Calculated effective hole mass, density and band gap of crystals that contain phosphorus

This table gives calculated effective hole mass, density and band gap for 7 crystals that contain phosphorus. The calculations used PBEsol and were run in the unnamed plane-wave code. No calculation is involved in the mean atomic mass, which is obtained from the formula of each crystal.

| crystal | structure | mean atomic mass (u) | hole mass (mₑ) | density (g/cm³) | band gap (eV) |
|---|---|---|---|---|---|
| AlIn5As3P3 | P3m1 | 77 | 0.076 | 4.92 | 0.31 |
| Al2GaIn3As3P3 | Cm | 65 | 0.127 | 4.52 | 0.49 |
| AlGa4SbP4 | Cm | 55 | 0.290 | 4.23 | 0.64 |
| Ga6P5N | P31m | 49 | 0.264 | 4.43 | 0.63 |
| AlPO4 | I-4 | 20 | 4.200 | 2.16 | 5.76 |
| Be3P2 | Ia-3 | 18 | 0.252 | 2.27 | 0.71 |
| AlInAsP | Pm | 62 | 0.179 | 4.29 | 1.03 |

- The largest effective hole mass belongs to AlPO4 (4.200 mₑ), the smallest to AlIn5As3P3 (0.076 mₑ).
- Crystals with a larger effective hole mass generally have a lower density.
- Against this tendency, the density of AlGa4SbP4 is higher than that of Be3P2, 4.23 g/cm³ as opposed to 2.27 g/cm³, even though AlGa4SbP4 has the larger effective hole mass of the two (0.290 mₑ as opposed to 0.252 mₑ).

Band gaps calculated with PBEsol are usually smaller than measured ones.